Table: elastic constant C13 and elastic constant C12 of crystals of four elements

The table lists elastic constant C13 and elastic constant C12 for 12 crystals of four elements, calculated with PBEsol in the unnamed plane-wave code. The mean atomic mass is not a calculated result. It follows from the formula.

| crystal | structure | mean atomic mass (u) | C13 (GPa) | C12 (GPa) |
|---|---|---|---|---|
| HfTaNb2N4 | P4mm | 75.16 | 186 | 289 |
| Ta2VCN2 | P3m1 | 75.48 | 138 | 202 |
| TiCrSiC3 | P3m1 | 27.33 | 115 | 137 |
| Ti6AlInC2 | P4/mmm | 45.30 | 74 | 77 |
| InBAsN | R3m | 53.64 | 54 | 66 |
| ZnAlSeN | R3m | 46.34 | 62 | 66 |
| Hg5TeSeS3 | R3m | 130.57 | 38 | 46 |
| Ga5SbAs3P | R3m | 72.61 | 33 | 42 |
| MgCd5Te4Se2 | P3m1 | 104.56 | 30 | 36 |
| LiCuBrCl | P3m1 | 46.46 | 26 | 34 |
| Ce2BeAs2Te | P-6m2 | 94.45 | 37 | 31 |
| Li4Ag2PbBi | R3m | 82.46 | 20 | 31 |

Crystals that contain nitrogen, 4 in all, show a mean elastic constant C12 of 156 GPa. For the others the mean is 54 GPa. In most cases a higher elastic constant C13 comes with a higher elastic constant C12. Not every pair follows this. For Ce2BeAs2Te the elastic constant C13 is 37 GPa, for MgCd5Te4Se2 it is 30 GPa, yet the elastic constant C12 of Ce2BeAs2Te, at 31 GPa, is lower than the 36 GPa of MgCd5Te4Se2.